# Calculated maximum atomic spin moment, degree of spin polarisation near the Fermi level and density of states near the Fermi level for crystals of three elements

Below are the maximum atomic spin moment, degree of spin polarisation near the Fermi level and density of states near the Fermi level of 11 crystals of three elements. None of these values is measured: each was calculated with PBE, using CP2K. Before these calculations, all structures were relaxed using PBEsol.

```
crystal   structure  max. spin moment of an atom (μB)  degree of spin polarisation (%)  DOS within 0.2 eV of the Fermi level (states/eV per atom)
Co6WMo        P-6m2                              0.33                                8                                                        0.7
Al3CoCu2     P4/mmm                              0.67                                8                                                        0.3
CrGaP         P-62m                              0.98                                1                                                        0.7
TiNbCo2      P4/mmm                              1.20                               65                                                        0.9
CoCu2Ag          P2                              1.74                               64                                                        0.8
CoCu2Ag         R3m                              1.78                               52                                                        0.6
NbVO4          Cmmm                              1.80                               82                                                        0.5
Co2PtIr        C2/m                              1.86                               35                                                        1.2
FeCoCu         P3m1                              2.32                               56                                                        1.1
FeNiAu2      P4/mmm                              3.18                               74                                                        1.1
MnRu2Ge     Heusler                              3.24                               93                                                        0.6
```

Of the crystals in the table, MnRu2Ge has the largest maximum atomic spin moment (3.24 μB) and Co6WMo the smallest maximum atomic spin moment (0.33 μB). Crystals with a higher degree of spin polarisation near the Fermi level tend to have a larger maximum atomic spin moment as well, although the trend is not perfect. Compare TiNbCo2 with Co2PtIr: TiNbCo2 has the higher degree of spin polarisation near the Fermi level (65 % against 35 %) but the smaller maximum atomic spin moment (1.20 μB against 1.86 μB). For the 7 crystals that contain cobalt, the mean maximum atomic spin moment comes to 1.41 μB. For all other crystals it is 2.30 μB.